Calculated Fermi velocity and density of states near the Fermi level for a set of crystals that contain copper

The table lists Fermi velocity and density of states near the Fermi level for 14 crystals that contain copper, calculated at the PBE level with FLEUR. Geometries come from an earlier relaxation with PBEsol. The column of mean atomic mass follows directly from each formula.

| crystal | mean atomic mass (u) | mean Fermi velocity (×10⁵ m/s) | DOS within 0.2 eV of the Fermi level (states/eV per atom) |
|---|---|---|---|
| AlCu (CsCl type) | 45.26 | 8.9 | 0.322 |
| Al2CuRh (P2/m) | 55.10 | 6.9 | 0.337 |
| TiNi2Cu (Heusler) | 57.20 | 3.3 | 0.916 |
| CoCu3 (Cmmm) | 62.39 | 3.4 | 0.683 |
| Co2CuRu (Imm2) | 70.62 | 2.2 | 1.227 |
| Cu3Pd (Cu3Au type) | 74.26 | 7.0 | 0.377 |
| CuAgRhRu (F-43m) | 93.85 | 2.3 | 1.432 |
| CuTe (rock salt) | 95.57 | 9.6 | 0.493 |
| CuPd3 (Cmmm) | 95.70 | 3.3 | 1.112 |
| Ga2CuPt (P4/mmm) | 99.52 | 7.9 | 0.307 |
| In2CuAg (P-6m2) | 100.26 | 9.9 | 0.339 |
| In2CuSn (C2/m) | 102.97 | 11.1 | 0.388 |
| CuBi (R-3m) | 136.26 | 12.0 | 0.455 |
| InCuPtPb (F-43m) | 145.16 | 7.7 | 0.535 |

The Fermi velocity is highest for CuBi, at 12.0 ×10⁵ m/s, and lowest for Co2CuRu, at 2.2 ×10⁵ m/s. Crystals with a higher density of states near the Fermi level mostly have a lower Fermi velocity.

Compared with Al2CuRh, CuTe has a higher density of states near the Fermi level, 0.493 states/eV per atom against 0.337 states/eV per atom, but a higher Fermi velocity, 9.6 ×10⁵ m/s against 6.9 ×10⁵ m/s. The 3 crystals that contain indium have a mean Fermi velocity of 9.6 ×10⁵ m/s, against 6.1 ×10⁵ m/s for the rest.